Worked example: electron affinity, ionisation energy and band gap of films with (010) faces that contain oxygen

For 9 films with (010) faces that contain oxygen, the electron affinity, ionisation energy and band gap are given in the following table. The values were obtained from calculations with PBEsol in Quantum ESPRESSO.

| crystal | crystal structure | film | electron affinity (eV) | ionisation energy (eV) | band gap (eV) |
|---|---|---|---|---|---|
| HfTiO4(010) | Pc | 5.3 Å | 4.1 | 8.01 | 3.9 |
| HfGeO4(010) | P2_1/m | 7.8 Å | 3.4 | 7.34 | 4.0 |
| NbGaO4(010) | Cmmm | 13.4 Å | 5.3 | 7.25 | 1.9 |
| ZrO2(010) | Pnma | 3.4 Å | 2.9 | 7.21 | 4.3 |
| KLaC2O6(010) | Cm | 5.2 Å | 2.1 | 6.25 | 4.2 |
| Pb2O3(010) | Cmcm | 5.5 Å | 3.9 | 5.47 | 1.6 |
| Ba2Bi2Se3O2(010) | C2/m | 8.3 Å | 3.0 | 4.45 | 1.5 |
| ScIn2Cu3O6(010) | C2/m | 14.8 Å | 3.7 | 4.37 | 0.7 |
| KAgO2(010) | P2_1/c | 3.7 Å | 2.6 | 3.88 | 1.3 |

A higher ionisation energy mostly goes with a larger band gap in this table, but not in every case. Not all crystals follow the trend, as HfTiO4(010) and ZrO2(010) show. The ionisation energy is higher for HfTiO4(010) (8.01 eV versus 7.21 eV), but the band gap of HfTiO4(010), 3.9 eV, is smaller than that of ZrO2(010), 4.3 eV.

Another exception is seen when NbGaO4(010) is compared with KLaC2O6(010). Although the ionisation energy of NbGaO4(010) is higher (7.25 eV versus 6.25 eV), the band gap of NbGaO4(010) is smaller, with 1.9 eV against 4.2 eV. If NbGaO4(010) is compared with ZrO2(010), almost equal values of ionisation energy are found, 7.25 eV and 7.21 eV. The band gap is clearly different, though: 1.9 eV and 4.3 eV. The smallest band gap in this set, 0.7 eV, belongs to ScIn2Cu3O6(010), and the largest band gap, 4.3 eV, belongs to ZrO2(010).